VASP was used to calculate effective electron mass and Young's modulus at the r2SCAN level for 14 crystals of space group I-42m, and the table reports the values obtained.

| crystal | electron mass (mₑ) | Young's modulus (GPa) |
|---|---|---|
| Zr3HfO8 | 0.866 | 186.5 |
| Al4AsP3 | 0.308 | 126.8 |
| Mg2AlCuS4 | 0.254 | 71.3 |
| Mg2InCuS4 | 0.229 | 62.3 |
| Ca2InAgSe4 | 0.228 | 17.7 |
| AlCd2AgS4 | 0.203 | 51.7 |
| Mg2AlCuSe4 | 0.184 | 59.7 |
| Cu2HgSiS4 | 0.179 | 81.9 |
| AlCd2AgSe4 | 0.130 | 45.5 |
| AlCd2AgTe4 | 0.116 | 41.9 |
| GaAgHg2S4 | 0.081 | 47.1 |
| Ga2CdSiAs4 | 0.058 | 102.7 |
| In4AsP3 | 0.056 | 85.2 |
| In2CdSiAs4 | 0.043 | 81.0 |

No clear relation between effective electron mass and Young's modulus is seen in this table.